Crystals of two elements: longitudinal speed of sound and mean nearest-neighbour distance

For 15 crystals of two elements, the table gives longitudinal speed of sound and mean nearest-neighbour distance. The values come from PBEsol calculations that I run in Quantum ESPRESSO.

```
crystal	structure	longitudinal speed of sound (km/s)	mean nearest-neighbour distance (Å)
Be5Co	F-43m	9.702	2.142
Al2O3	C2/m	9.580	1.793
Al2S3	R-3c	7.792	2.371
SnO2	rutile	6.701	2.069
Rh3Ru	Cu3Au type	6.679	2.671
VMo3	Fm-3m	6.567	2.670
Zn2C	antifluorite	6.127	2.220
Al3Cu5	Cmmm	5.807	2.487
Pd3Ru	Cu3Au type	5.505	2.723
AgIr3	Cu3Au type	4.854	2.743
Pt3Rh	Cu3Au type	4.664	2.744
In2Ru	Fddd	4.492	2.773
Li2Te	antifluorite	3.863	2.792
Cd3Pd	Cu3Au type	3.779	2.945
K2Se	antifluorite	3.530	3.284
```

K2Se has the lowest longitudinal speed of sound, 3.530 km/s, and Be5Co the highest, 9.702 km/s. Crystals with a higher longitudinal speed of sound mostly have a smaller mean nearest-neighbour distance, though not without exception. Compare Rh3Ru with Zn2C. The longitudinal speed of sound is 6.679 km/s for Rh3Ru and 6.127 km/s for Zn2C. The mean nearest-neighbour distance is 2.671 Å and 2.220 Å. So Rh3Ru has the higher longitudinal speed of sound and yet the larger mean nearest-neighbour distance.